Calculated volume per atom and density of crystals that contain mercury

This section reports volume per atom and density of 9 crystals that contain mercury, computed with PBEsol in the unnamed code. The column of mean atomic mass is included for reference and is determined by composition alone.

| crystal | structure | volume per atom (Å³) | mean atomic mass (u) | density (g/cm³) |
|---|---|---|---|---|
| CsHgMoS4 | F-43m | 47.33 | 79.7 | 2.8 |
| Hg2C | antifluorite | 17.41 | 137.7 | 13.1 |
| KHg2 | Imma | 30.04 | 146.8 | 8.1 |
| MgHgS2 | R3m | 23.90 | 72.3 | 5.0 |
| MgZnHgTe3 | Pm | 31.83 | 112.2 | 5.9 |
| CdHgO2 | P4/nmm | 13.54 | 86.2 | 10.6 |
| Cd3HgTeSe2S | Cm | 28.79 | 106.9 | 6.2 |
| Mg2CdHg2Te5 | I-4m2 | 33.95 | 120.0 | 5.9 |
| Cd6Hg2Se5S3 | R3m | 21.45 | 97.9 | 7.6 |

At the upper end of the density range is Hg2C with 13.1 g/cm³. At the lower end is CsHgMoS4 with 2.8 g/cm³. In general, the volume per atom is smaller where the density is higher. The relation is a tendency, not a rule. KHg2 and MgHgS2 do not follow this tendency. KHg2 has the higher density (8.1 g/cm³ against 5.0 g/cm³), but its volume per atom (30.04 Å³) is larger than that of MgHgS2 (23.90 Å³). The mean atomic mass of KHg2 is 146.8 u, against 72.3 u for MgHgS2. This outweighs the larger volume per atom of KHg2, so KHg2 is the denser of the two, density being mean atomic mass over volume per atom. Splitting the table by whether the crystals contain sulfur gives mean densities of 5.4 g/cm³ for those 4 crystals and 8.7 g/cm³ for the others.